The table lists the band gaps of 13 crystals that contain yttrium, calculated with SCAN in VASP. Prior to these calculations, all structures were relaxed with PBE. The mean atomic mass listed in the table follows from the formula of each crystal rather than from the computed results.

```
crystal	structure	mean atomic mass (u)	band gap (eV)
YN	rock salt	51.46	0.605
Y2ScAlN4	Pmm2	38.22	1.161
YInSb2N4	Pmm2	62.91	0.000
YScO3	R3c	36.37	5.096
YSc2GaN4	R3m	38.07	0.947
Y3Sc3InN7	R3m	43.89	0.771
Y2GaN3	P-3m1	48.26	1.412
YScTi2O6	P3m1	32.56	0.000
La2LuYO6	P3m1	63.77	4.459
Y2GaH9	P-3m1	21.38	2.475
YTe	NiAs type	108.25	0.000
Y3Sc3AlN7	R3m	37.62	0.536
Y3Sc3GaN7	R3m	40.67	0.677
```

When one element is exchanged for the next heavier member of its group, as in Y3Sc3AlN7 0.536 eV, Y3Sc3GaN7 0.677 eV, Y3Sc3InN7 0.771 eV, the band gap rises each time. When the crystals are ordered by mean atomic mass, the values of the band gap show no clear trend. When the table is divided into the 3 crystals that contain oxygen and the rest, mean values of the band gap of 3.185 eV and 0.858 eV are found. A similar mean atomic mass does not imply a similar band gap, as seen for YInSb2N4 (62.91 u, 0.000 eV) and La2LuYO6 (63.77 u, 4.459 eV).